The table lists elastic constant C33, shear modulus and density for 8 crystals of four elements, calculated with SevenNet-l3i5 in SevenNet.

```
crystal             C33 (GPa)  shear modulus (GPa)  density (g/cm³)
In3AgP2Te2 (P-4m2)         66                   19              5.2
BaSrIN (R3m)               71                   17              5.0
SrMnWO6 (P312)            103                   40              5.6
Sr2NbSbO6 (P4/mmm)        229                   57              5.6
LiAlSn2O6 (R3)            242                   77              5.6
YNbSi2O8 (I-4)            275                   76              4.9
CaHf2SnO6 (P4/mmm)        331                   81              7.2
ZrHf2TaN4 (I-4m2)         504                   98             12.3
```

The highest elastic constant C33 is found for ZrHf2TaN4 and the lowest elastic constant C33 for In3AgP2Te2, at 504 GPa and 66 GPa. A higher elastic constant C33 generally goes with a higher shear modulus in this set. BaSrIN departs from this. Its elastic constant C33 is higher than that of In3AgP2Te2 (71 GPa against 66 GPa), yet its shear modulus is lower (17 GPa against 19 GPa). Of the crystals listed, 3 contain strontium. Their mean elastic constant C33 is 134 GPa, compared with 284 GPa for the others.